For each of 7 crystals that contain aluminium, the table gives density of states near the Fermi level, Fermi velocity, density and mean nearest-neighbour distance. Values are results of PBE+D3(BJ) calculations carried out with Quantum ESPRESSO.

| crystal | structure | DOS within 0.2 eV of the Fermi level (states/eV per atom) | mean Fermi velocity (×10⁵ m/s) | density (g/cm³) | mean nearest-neighbour distance (Å) |
|---|---|---|---|---|---|
| AlAsPN | P-6m2 | 0.651 | 3.89 | 3.75 | 2.1678 |
| AlSb | rock salt | 0.557 | 8.89 | 5.39 | 2.8398 |
| BaAlGe | P-6m2 | 0.540 | 4.50 | 4.73 | 2.8610 |
| Al2SbP | R-3m | 0.368 | 8.81 | 4.50 | 2.6008 |
| Al2AsP | R-3m | 0.310 | 7.24 | 3.94 | 2.5372 |
| AlCuTe2 | Amm2 | 0.243 | 8.68 | 6.02 | 2.6770 |
| Al2PN | R-3m | 0.204 | 8.30 | 3.51 | 2.2113 |

No clear dependence of the density of states near the Fermi level on the Fermi velocity can be read from the table. The Fermi velocity of AlSb (8.89 ×10⁵ m/s) is close to that of Al2SbP (8.81 ×10⁵ m/s), while their densities of states near the Fermi level differ markedly: 0.557 states/eV per atom against 0.368 states/eV per atom.